Calculated defect formation energy and maximum gap near the Fermi level of helium interstitials

Calculated values of defect formation energy and maximum gap near the Fermi level are given for 10 helium interstitials. All calculations were carried out in VASP 6.6.1 at the r2SCAN level.

```
crystal      crystal structure                             defect  defect formation energy (eV)  max. gap near the Fermi level (eV)
TiO2                      Pbcn  He interstitial, cell of 25 atoms                         1.817                               2.968
Al2SiO5                   Pnma  He interstitial, cell of 33 atoms                         0.976                               6.104
K2ZrO3                    Pnma  He interstitial, cell of 25 atoms                         0.642                               4.467
SiC                zinc blende  He interstitial, cell of 55 atoms                         3.077                               1.895
SnPb4Te3Se2                R3m  He interstitial, cell of 31 atoms                         0.759                               0.573
GeO2                     I-42d  He interstitial, cell of 25 atoms                         0.256                               4.528
Na3InP2O8                 C2/m  He interstitial, cell of 43 atoms                         0.621                               4.402
Si3GeO8                   Cmmm  He interstitial, cell of 25 atoms                         3.216                               4.842
Na2CdSiO4               C222_1  He interstitial, cell of 33 atoms                         0.471                               3.074
Si2C3                    I-4m2  He interstitial, cell of 51 atoms                         3.404                               1.835
```

The smallest maximum gap near the Fermi level was calculated for the He interstitial in SnPb4Te3Se2, 0.573 eV, whereas the He interstitial in Al2SiO5 reaches the largest maximum gap near the Fermi level in the set, 6.104 eV. No clear relation between maximum gap near the Fermi level and defect formation energy is apparent in this table. The mean maximum gap near the Fermi level is 4.341 eV among the 7 crystals that contain oxygen and 1.434 eV among those that do not.

Only neutral defects are treated, and atoms added or removed are exchanged with the pure elements.